For 16 crystals that contain oxygen we calculated the density, effective hole mass and volume per atom with PBE, using SIESTA 5.4.2. The results are collected in the table below.

| crystal | structure | density (g/cm³) | hole mass (mₑ) | volume per atom (Å³) |
|---|---|---|---|---|
| HfTiO4 | P-4m2 | 7.46 | 1.224 | 10.8 |
| Zr2SiGeO8 | Cmmm | 5.13 | 1.763 | 11.1 |
| ScGaO3 | Cm | 4.66 | 3.485 | 11.6 |
| LiAgCO3 | Pm | 3.95 | 1.129 | 12.2 |
| SrMgO4 | P2_1/c | 3.88 | 2.682 | 12.5 |
| SrCaHfGeO6 | F-43m | 6.28 | 1.191 | 12.6 |
| HfSnO4 | Cmmm | 7.73 | 1.806 | 12.9 |
| CdHgW2O8 | P2 | 8.36 | 1.167 | 13.4 |
| HfTiPb2O6 | P4/mmm | 9.03 | 0.467 | 13.5 |
| Ti2Pb3O7 | I4/mmm | 8.34 | 0.490 | 13.8 |
| WSnO5 | Pm | 6.55 | 2.056 | 13.9 |
| GaPO4 | C222_1 | 3.24 | 3.323 | 14.1 |
| BaSrHf2O6 | Amm2 | 7.81 | 0.890 | 14.4 |
| SrZrSnPbO6 | P4/mmm | 6.92 | 1.520 | 14.4 |
| PbZrO3 | Amm2 | 7.65 | 0.615 | 15.0 |
| Rb2BrClO6 | Cm | 3.45 | 2.362 | 18.4 |

Of the crystals listed, ScGaO3 has the largest effective hole mass (3.485 mₑ) and HfTiPb2O6 has the smallest effective hole mass (0.467 mₑ). Sorting by effective hole mass and by density gives broadly opposite orders, since crystals with a larger effective hole mass tend to have a lower density. When HfSnO4 and LiAgCO3 are compared, the tendency is reversed: HfSnO4 has the larger effective hole mass, 1.806 mₑ against 1.129 mₑ, yet its density is higher, 7.73 g/cm³ against 3.95 g/cm³. The 4 crystals that contain lead have a mean effective hole mass of 0.773 mₑ. The others average 1.923 mₑ.

Keep in mind that these calculations say nothing about whether every crystal listed can actually be made. Some are known only on paper.